Computed degree of spin polarisation near the Fermi level, net spin moment per atom and density of states near the Fermi level across crystals of four elements

We report the degree of spin polarisation near the Fermi level, net spin moment per atom and density of states near the Fermi level of 7 crystals of four elements. The values were obtained from PBE+rVV10L calculations in VASP. Structural relaxation was carried out earlier with a separate method, PBE. Unlike the other columns, the mean atomic mass was not calculated but taken from the formula.

| crystal | structure | degree of spin polarisation (%) | net moment per atom (μB) | DOS within 0.2 eV of the Fermi level (states/eV per atom) | mean atomic mass (u) |
|---|---|---|---|---|---|
| Mn6CoIrN2 | Fm-3m | 6 | 0.938 | 1.248 | 61 |
| TiMnBiAs | P3m1 | 7 | 0.871 | 0.742 | 97 |
| CrFeBP | Pmn2_1 | 35 | 0.461 | 0.603 | 37 |
| MnFe5Ge2Sn2 | Cm | 6 | 1.101 | 0.526 | 72 |
| Hf3VCN3 | Amm2 | 12 | 0.124 | 0.363 | 80 |
| HfTiCrN3 | Imm2 | 22 | 0.342 | 0.355 | 53 |
| La2AlRuO6 | P4/mmm | 31 | 0.080 | 0.286 | 50 |

In most cases, the crystals with the higher density of states near the Fermi level also have the larger net spin moment per atom. TiMnBiAs and MnFe5Ge2Sn2 run against this tendency. TiMnBiAs has the higher density of states near the Fermi level of the two (0.742 states/eV per atom against 0.526 states/eV per atom), yet its net spin moment per atom is smaller (0.871 μB against 1.101 μB). The mean density of states near the Fermi level is 0.839 states/eV per atom among the 3 crystals that contain manganese and 0.402 states/eV per atom among the others.